## Crystals of three elements: mean nearest-neighbour distance and formation energy

For 16 crystals of three elements, the table gives the mean nearest-neighbour distance and formation energy as calculated with r2SCAN+rVV10 in the unnamed code. Mean atomic mass is fixed by the formula and is not a result of the calculations.

```
crystal              mean atomic mass (u)  mean nearest-neighbour distance (Å)  formation energy (eV/atom)
SnSbBr (P3m1)                         107                                2.940                     −0.2206
In4As3P (Amm2)                         89                                2.594                     −0.3531
NiPtGe (P4/nmm)                       109                                2.383                     −0.3822
Co2Pt3Si10 (I4/mmm)                    66                                2.379                     −0.4312
Ir3RuSi8 (C2/m)                        75                                2.438                     −0.4442
Cd2AsBr (P3m1)                         95                                2.627                     −0.4531
ZnSnS2 (P-6m2)                         62                                2.414                     −0.5770
Pb3TeS2 (Cmcm)                        136                                2.943                     −0.5951
ZrNi6Si4 (P-6m2)                       51                                2.298                     −0.6856
Al6AsN5 (R32)                          26                                1.857                     −0.8214
NiCuO2 (I4_122)                        39                                1.879                     −0.9168
MgHgI4 (P-4m2)                        122                                2.780                     −1.0089
GeSnO3 (R32)                           48                                1.993                     −1.3109
Cs2Ge2O3 (R-3m)                        66                                2.235                     −1.5569
Sr3PbO4 (I4mm)                         67                                2.366                     −2.4053
LuTaO4 (Pc)                            70                                1.951                     −3.5551
```

At 2.943 Å, the mean nearest-neighbour distance of Pb3TeS2 is the largest in the table. At 1.857 Å, that of Al6AsN5 is the smallest. Mean nearest-neighbour distance and mean atomic mass mostly rise together: a larger mean nearest-neighbour distance usually means a higher mean atomic mass. ZnSnS2 goes against this: its mean nearest-neighbour distance is larger than that of LuTaO4 (2.414 Å against 1.951 Å), yet its mean atomic mass is lower (62 u against 70 u).